### Calculated densities of states near the Fermi level of crystals that contain cobalt

For 13 crystals that contain cobalt, the densities of states near the Fermi level below were computed with PBEsol using SIESTA. Before these calculations, the structures were relaxed using PBE. The column of mean atomic mass is taken from the formula alone. Not all of these crystals need be makeable: such calculations do not show this, and some exist only on paper.

| crystal | mean atomic mass (u) | DOS within 0.2 eV of the Fermi level (states/eV per atom) |
|---|---|---|
| CoCuSi4 (R-3m) | 39.14 | 0.3 |
| CoNi3B2 (Fmm2) | 42.77 | 0.7 |
| MnCoS2 (R-3m) | 44.50 | 0.6 |
| ZnCdCo2O4 (Cm) | 44.96 | 0.5 |
| Co2NiRuSi4 (R-3m) | 48.75 | 0.4 |
| Co4SiGe (P-6m2) | 56.07 | 1.1 |
| Fe2CoNi (P4/mmm) | 57.33 | 1.2 |
| Fe3Co2Ni (P4/mmm) | 57.35 | 1.0 |
| Fe4Co3Ni (Cmmm) | 57.36 | 1.0 |
| Co4CuRu (C2/m) | 66.72 | 1.3 |
| MnFeCo5Pt (Pmmm) | 75.07 | 1.2 |
| Co3Ni2Pt2 (I4/mmm) | 97.76 | 1.3 |
| Ta3Co3RuGe (R3) | 111.67 | 0.9 |

The 3 crystals that contain silicon average 0.6 states/eV per atom in density of states near the Fermi level, the others 1.0 states/eV per atom. Broadly, density of states near the Fermi level and mean atomic mass rise together, so a higher density of states near the Fermi level usually means a higher mean atomic mass. Compare Fe2CoNi and Ta3Co3RuGe: the density of states near the Fermi level is 1.2 states/eV per atom against 0.9 states/eV per atom, so higher for Fe2CoNi, but the mean atomic mass of Fe2CoNi, 57.33 u, is lower than the 111.67 u of Ta3Co3RuGe.